Point defects in crystals that contain lead and their defect formation energy and density of states near the Fermi level

The table below lists defect formation energy and density of states near the Fermi level for 8 point defects in crystals that contain lead, all calculated at the PBEsol level with GPAW 26.7.0.

| crystal | crystal structure | defect | defect formation energy (eV) | DOS within 0.4 eV of the Fermi level (states/eV per atom) |
|---|---|---|---|---|
| Pb5Sb | R32 | Pb vacancy (next to 10 Pb and 2 Sb), cell of 23 atoms | 0.5 | 0.6 |
| SiPb3C2 | – | Si-on-Pb antisite (next to 1 Si), sheet, cell of 24 atoms | 0.9 | 0.3 |
| HfMoPb2S4 | P-6m2 | Hf vacancy, cell of 31 atoms | 4.5 | 0.4 |
| Au2PbP2 | Cmcm | Au-on-Pb antisite, cell of 30 atoms | 0.6 | 0.3 |
| Ge2PbC3 | P3m1 | O interstitial, cell of 25 atoms | −1.3 | 0.1 |
| SiGe2Pb | R3m | Ge vacancy (next to 3 Pb and 1 Si), cell of 27 atoms | 0.1 | 0.3 |
| Na2CdPb | F-43m | Cd vacancy, cell of 31 atoms | 0.6 | 0.2 |
| SrCa6Pb | P4/mmm | Pb interstitial, cell of 33 atoms | −0.9 | 0.9 |

As far as this table goes, knowing the defect formation energy says little about the density of states near the Fermi level. The highest defect formation energy in the table belongs to the Hf vacancy in HfMoPb2S4, at 4.5 eV, and the lowest to the O interstitial in Ge2PbC3, at −1.3 eV.

Defect energies are given for neutral defects, with atoms exchanged with the pure elements.